# Data set: films with (110) faces and their mean nearest-neighbour distance, surface energy and density of states near the Fermi level

The table lists 11 films with (110) faces together with their mean nearest-neighbour distance, surface energy and density of states near the Fermi level. All values were calculated with PBEsol in GPAW 26.7.0.

\begin{tabular}{lrrrrr}
\hline
crystal & crystal structure & film & mean nearest-neighbour distance (Å) & surface energy (J/m²) & DOS within 0.2 eV of the Fermi level (states/eV per atom) \\
\hline
TaC(110) & rock salt & 12.6 Å & 2.17 & 3.62 & 0.407 \\
V2MnCo(110) & P4/mmm & 8.1 Å & 2.38 & 2.76 & 0.917 \\
Ta(110) & bcc & 11.6 Å & 2.78 & 2.59 & 1.333 \\
WSi2(110) & I4/mmm & 11.3 Å & 2.54 & 2.54 & 0.475 \\
VW2Si6(110) & Immm & 8.8 Å & 2.53 & 2.51 & 0.556 \\
Mn2ZnAl(110) & P4/mmm & 5.7 Å & 2.56 & 2.07 & 0.818 \\
TaO2(110) & I4\_1/amd & 7.1 Å & 1.92 & 2.04 & 0.139 \\
Hf(110) & fcc & 18.7 Å & 3.06 & 1.93 & 1.397 \\
MnGa(110) & P4/mmm & 7.6 Å & 2.58 & 1.74 & 0.753 \\
Au(110) & fcc & 17.3 Å & 2.85 & 1.23 & 0.283 \\
In(110) & bcc & 15.8 Å & 3.19 & 0.44 & 0.518 \\
\hline
\end{tabular}

A tendency appears when we sort by the mean nearest-neighbour distance. As the mean nearest-neighbour distance becomes larger, the surface energy mostly becomes lower. Ta(110) and TaO2(110) run against this tendency. Although Ta(110) has the larger mean nearest-neighbour distance (2.78 Å, compared with 1.92 Å for TaO2(110)), its surface energy of 2.59 J/m² is higher than the 2.04 J/m² of TaO2(110). Look at the column for the mean nearest-neighbour distance. Its largest entry, 3.19 Å, is that of In(110). Its smallest entry, 1.92 Å, is that of TaO2(110).